The change in volume per atom and distance to the site's neighbours shown below for 9 point defects in crystals that contain nitrogen were calculated with PET-MAD-S 1.6, with every run done in UPET.

| crystal | crystal structure | defect | change in volume (%) | mean distance to neighbours (Å) |
|---|---|---|---|---|
| Hf3NbN4 | Pm-3m | 25% Se | 43.607 | 2.965 |
| Ti6CN5 | P2/m | 10% P | 4.434 | 2.294 |
| TiNbCN | R3m | 7.69% Cl | 2.145 | 2.488 |
| Ta2AlMoN2 | P4mm | F-doped, cell of 24 atoms | 1.723 | 2.343 |
| AlGa2As2N | Pm | Mg-doped, cell of 24 atoms | 0.892 | 2.439 |
| B3P2N | Cmc2_1 | C-doped, cell of 48 atoms | 0.307 | 1.639 |
| Ti2MoCN2 | P-6m2 | O-doped, cell of 24 atoms | -0.032 | 2.209 |
| Zr2Hf3N5 | R-3m | Ti-doped, cell of 30 atoms | -1.058 | 2.227 |
| Zr2HfTiN4 | P4/mmm | 12.5% W | -1.411 | 2.220 |

The distance to the site's neighbours ranges from 1.639 Å for C-doped B3P2N to 2.965 Å for Hf3NbN4 with 25% Se. Sorting the table by change in volume per atom shows the distance to the site's neighbours mostly increasing along with it.

The rule does not hold for every pair. Although Ti6CN5 with 10% P has the larger change in volume per atom (4.434 %, compared with 0.892 % for Mg-doped AlGa2As2N), its distance to the site's neighbours of 2.294 Å is smaller than the 2.439 Å of Mg-doped AlGa2As2N. C-doped B3P2N and Ti-doped Zr2Hf3N5 also go against the tendency: C-doped B3P2N has the larger change in volume per atom (0.307 % against -1.058 %), yet its distance to the site's neighbours is smaller than that of Ti-doped Zr2Hf3N5 (1.639 Å against 2.227 Å).